**Calculated basal-plane phonon-limited resistivity at 300 K, mean nearest-neighbour distance and c-axis product of resistivity and mean free path of crystals of space group I4/mmm that contain indium**

All values in the table were calculated with r2SCAN in the unnamed code and give the basal-plane phonon-limited resistivity at 300 K, mean nearest-neighbour distance and c-axis product of resistivity and mean free path of 6 crystals of space group I4/mmm that contain indium.

```
crystal,basal-plane phonon-limited resistivity at 300 K (μΩ cm),mean nearest-neighbour distance (Å),c-axis product of resistivity and mean free path (×10⁻¹⁶ Ω m²)
Zr3In,33.12,3.09,32.394
InAu3,11.41,2.94,10.916
InAg3,5.22,2.95,8.818
InCuPd2,4.63,2.74,7.749
InNi3,11.83,2.58,7.019
InNi2Cu,6.28,2.59,6.620
```

Of all entries, Zr3In has the largest mean nearest-neighbour distance and InNi3 the smallest mean nearest-neighbour distance, with 3.09 Å and 2.58 Å. A larger mean nearest-neighbour distance mostly goes with a larger c-axis product of resistivity and mean free path. Against this tendency, InAg3 has a larger mean nearest-neighbour distance than InAu3 (2.95 Å and 2.94 Å) and still a smaller c-axis product of resistivity and mean free path (8.818 ×10⁻¹⁶ Ω m² and 10.916 ×10⁻¹⁶ Ω m²).